We report here the product of resistivity and mean free path and longitudinal speed of sound of 11 crystals that contain iridium, each calculated with PBEsol in VASP.

| crystal | structure | resistivity × mean free path (×10⁻¹⁶ Ω m²) | longitudinal speed of sound (km/s) |
|---|---|---|---|
| NbIrRu2 | P4/mmm | 5.6 | 6.2 |
| Al3Co2Ir | P-3m1 | 16.0 | 6.3 |
| In2Ir | P4/mmm | 16.0 | 3.9 |
| IrRu | WC type | 5.0 | 5.9 |
| Hf2Al3Ir | R-3m | 14.5 | 5.3 |
| CaIr2 | cubic Laves | 12.2 | 4.6 |
| IrRuO4 | Cmmm | 14.0 | 6.7 |
| IrSn2 | fluorite | 11.4 | 4.0 |
| TiCu4Ir | F-43m | 11.2 | 5.2 |
| CuIr | P4/mmm | 4.4 | 4.7 |
| TiAl2Ir | I-4m2 | 13.2 | 5.7 |

For these crystals, knowing the product of resistivity and mean free path gives little indication of the longitudinal speed of sound. IrRuO4 shows the highest longitudinal speed of sound in the set, 6.7 km/s, and In2Ir the lowest, 3.9 km/s. Averaged over the 3 crystals that contain ruthenium, the longitudinal speed of sound is 6.3 km/s. The remaining ones average 5.0 km/s.